This table gives the maximum atomic spin moment and change in volume per atom of 17 point defects in crystals that contain iron. Every value was computed with PBEsol using VASP.

| crystal | crystal structure | defect | max. spin moment of an atom (μB) | change in volume (%) |
|---|---|---|---|---|
| SrFeCO2 | P4/mmm | 16.7% N | 2.05 | −0.7 |
| FeNi3 | I4/mmm | 12.5% Cu | 2.75 | 0.0 |
| Fe5Co4Pt | P4/mmm | 12.5% Ni | 2.81 | 0.1 |
| FeCo | CsCl type | Al-doped, cell of 32 atoms | 2.72 | 0.3 |
| La3FeO6 | Cmc2_1 | 8.33% N | 3.74 | 0.3 |
| ScFe2 | P6_3/mmc | 12.5% Cu | 1.50 | 1.2 |
| Fe2PtRu | P4/mmm | Au-doped, cell of 32 atoms | 2.60 | 1.2 |
| FeNi6Pt | P4/mmm | 4.17% Au | 2.81 | 2.0 |
| FeNi | P4/mmm | 12.5% Pt, +0.75% biaxial strain in the (001) plane | 2.60 | 2.3 |
| TaFePb2O6 | Fm-3m | Ca-doped, cell of 40 atoms | 3.75 | 2.4 |
| Fe2Co3Ni3 | P-4m2 | 16.7% Pd | 2.77 | 3.0 |
| Fe2Ni3Pt3 | P4mm | 16.7% Au | 3.08 | 3.5 |
| AlFe2B2 | Cmmm | 25% N | 1.04 | 3.6 |
| Li2AlFeO4 | Pmn2_1 | S-doped, cell of 32 atoms | 3.91 | 3.7 |
| Fe | bcc | 6.25% Ta | 2.34 | 3.8 |
| Fe3CoNi2 | P3m1 | 25% Pt | 2.71 | 4.4 |
| FeB4 | Pnnm | 12.5% P | 0.55 | 15.3 |

At 3.91 μB, the maximum atomic spin moment of S-doped Li2AlFeO4 is the largest listed. FeB4 with 12.5% P sits at the other end with 0.55 μB. Comparing change in volume per atom with maximum atomic spin moment across the entries reveals no clear pattern. Splitting the table, the 4 crystals that contain oxygen average 3.36 μB in maximum atomic spin moment, while the others average 2.33 μB.